**Calculated values of Young's modulus, density of states near the Fermi level and elastic constant C44 for crystals of two elements**

The table lists the Young's modulus, density of states near the Fermi level and elastic constant C44 of 10 crystals of two elements, calculated with PW91 in VASP 6.6.1.

```
crystal,structure,Young's modulus (GPa),DOS within 0.2 eV of the Fermi level (states/eV per atom),C44 (GPa)
FePt3,Cu3Au type,205.77,1.21,94.31
TiRu,CsCl type,274.18,0.26,84.76
ScSe,NiAs type,122.26,0.69,70.89
ScTe,NiAs type,84.26,0.81,59.41
MgAu,CsCl type,79.42,0.29,48.55
MgAg,CsCl type,72.00,0.29,48.17
TaNb,CsCl type,127.90,1.52,41.71
YCd3,Fm-3m,57.86,0.35,34.67
Li3Au,Fm-3m,27.68,0.33,26.58
Li3Zn,Fm-3m,24.21,0.46,21.15
```

Where the elastic constant C44 is higher, the Young's modulus is usually higher too. ScTe departs from this trend. Its elastic constant C44 is higher than that of TaNb (59.41 GPa against 41.71 GPa), yet its Young's modulus is lower (84.26 GPa against 127.90 GPa).